### Crystals of the CsCl type that contain ruthenium: density and volume per atom

Calculated values of density and volume per atom are given for 7 crystals of the CsCl type that contain ruthenium. The calculations used PBEsol in VASP 6.6.1.

| crystal | density (g/cm³) | volume per atom (Å³) |
|---|---|---|
| AuRu | 16.3 | 15.20 |
| TaRu | 15.1 | 15.49 |
| HfRu | 14.1 | 16.43 |
| NbRu | 10.4 | 15.47 |
| VRu | 9.6 | 13.11 |
| TiRu | 8.8 | 14.12 |
| RuSi | 8.7 | 12.33 |

HfRu has the largest volume per atom (16.43 Å³), while RuSi has the smallest volume per atom (12.33 Å³). On the whole, the volume per atom rises with the density.

For AuRu and HfRu the order is different: AuRu has the higher density (16.3 g/cm³ versus 14.1 g/cm³), while its volume per atom (15.20 Å³) is smaller than that of HfRu (16.43 Å³). The density follows from the mean atomic mass in u over the volume per atom in Å³, multiplied by 1.6605 to convert to g/cm³. With one element replaced by the next one down its group each time, the volume per atom rises throughout: VRu 13.11 Å³, NbRu 15.47 Å³, TaRu 15.49 Å³.